For 8 crystals of space group P-6m2, the formation energies were determined by calculation. The method was PBEsol and the code was VASP. Values of the mean atomic mass are derived from the formula rather than from the calculations.

| crystal | formation energy (eV/atom) | mean atomic mass (u) |
|---|---|---|
| SiGe | 0.02 | 50.4 |
| Na6GeSe | −0.36 | 36.2 |
| BaAlSi | −0.42 | 64.1 |
| Zr4CdGeC2 | −0.75 | 71.7 |
| Ti4AlSbC2 | −0.75 | 45.5 |
| Ta4NbP5 | −1.03 | 97.2 |
| Hf2CN | −1.38 | 95.7 |
| Zr2Ta3NbN6 | −1.49 | 75.2 |

- A higher mean atomic mass is, for the most part, accompanied by a lower formation energy.
- Comparing Ta4NbP5 with Zr2Ta3NbN6 illustrates a departure from the trend. With a mean atomic mass of 97.2 u against 75.2 u, Ta4NbP5 might be expected to follow the pattern, yet its formation energy of −1.03 eV/atom is higher than the −1.49 eV/atom found for Zr2Ta3NbN6.
- The 3 crystals that contain germanium have a mean formation energy of −0.36 eV/atom, compared with −1.01 eV/atom for the remainder.
- The formation energy is highest for SiGe, at 0.02 eV/atom, and lowest for Zr2Ta3NbN6, at −1.49 eV/atom.